# Calculated band gaps of crystals of space group I-4

The table below lists the band gaps of 18 crystals of space group I-4, as they were calculated with PBE in GPAW. The mean atomic mass was derived from the formula of each crystal rather than from the calculations.

```
crystal     band gap (eV)  mean atomic mass (u)
BaFeSnTe4            0.00                 117.5
Al2HgTe4             1.16                 109.3
Mg2ZnHgTe4           1.18                 103.1
GaAuGeSe4            0.58                  93.6
GaCuBTe4             0.00                  93.5
BaCoSnSe4            0.55                  90.1
Si2Ge4SnPb           0.00                  84.1
Hf2ZnGeP4            0.00                  77.4
MnGaCu2Se4           0.00                  71.0
GaTlCu2S4            0.00                  66.2
MnCu2SnS4            0.00                  53.6
ScZnCdCuS4           1.56                  51.8
ZnGa2S4              2.19                  47.6
HfTi2SnO8            2.34                  43.4
TaNbAl2O8            2.99                  38.0
Mg4NbInO8            2.70                  30.9
GaPO4                4.87                  27.4
Si5GeN8              3.57                  23.2
```

Crystals that contain oxygen, of which there were 4, had a mean band gap of 3.23 eV, compared with 0.77 eV for all others. Crystals with a larger band gap tended to have a lower mean atomic mass. One exception was Mg2ZnHgTe4: its band gap was larger than that of GaTlCu2S4 (1.18 eV against 0.00 eV), yet its mean atomic mass, 103.1 u, was higher than the 66.2 u of GaTlCu2S4.

These calculations said nothing about whether all the crystals could actually be made, and several existed only on paper.